Here we give the net spin moment per atom and density of states near the Fermi level of 7 crystals with the Heusler structure. The values come from PBEsol+SOC calculations in VASP. We did not relax the structures again. They had been relaxed with PBEsol before. The calculations do not give the mean atomic mass. We obtain it from the formula.

```
crystal  net moment per atom (μB)  mean atomic mass (u)  DOS within 0.2 eV of the Fermi level (states/eV per atom)
Co2ReSi                     0.656                    83                                                        1.7
CrCo2Ge                     0.999                    61                                                        0.6
MnAlCo2                     1.003                    50                                                        0.5
MnInPd2                     1.049                    96                                                        0.5
MnCo2Pb                     1.270                    95                                                        0.4
MnAu2Sn                     1.041                   142                                                        0.3
MnCo2Si                     1.249                    50                                                        0.3
```

Crystals with a larger net spin moment per atom mostly have a lower density of states near the Fermi level. There are exceptions. MnAu2Sn and MnCo2Pb are a counterexample. With 1.270 μB against 1.041 μB, MnCo2Pb has the larger net spin moment per atom. But its density of states near the Fermi level is higher: 0.4 states/eV per atom, against 0.3 states/eV per atom for MnAu2Sn. The net spin moment per atom ranges from 0.656 μB for Co2ReSi to 1.270 μB for MnCo2Pb.